## Elemental crystals: product of resistivity and mean free path, Drude plasma energy and mean nearest-neighbour distance

Calculated product of resistivity and mean free path, Drude plasma energy and mean nearest-neighbour distance of 6 elemental crystals (vdW-DF-cx, SIESTA).

| crystal | structure | resistivity × mean free path (×10⁻¹⁶ Ω m²) | Drude plasma energy (eV) | mean nearest-neighbour distance (Å) |
|---|---|---|---|---|
| Hf | hcp | 13.71 | 4.2 | 3.103 |
| Ti | hcp | 11.49 | 3.9 | 2.851 |
| Ca | fcc | 11.22 | 4.5 | 3.835 |
| In | hcp | 7.81 | 9.7 | 3.350 |
| Cu | fcc | 6.55 | 9.3 | 2.532 |
| Pd | fcc | 4.19 | 7.3 | 2.744 |

As the product of resistivity and mean free path rises, the Drude plasma energy mostly falls. Compared with Pd, In has the larger product of resistivity and mean free path (7.81 ×10⁻¹⁶ Ω m² against 4.19 ×10⁻¹⁶ Ω m²), yet its Drude plasma energy of 9.7 eV is higher than the 7.3 eV of Pd. The highest Drude plasma energy belongs to In, at 9.7 eV. The lowest Drude plasma energy belongs to Ti, at 3.9 eV.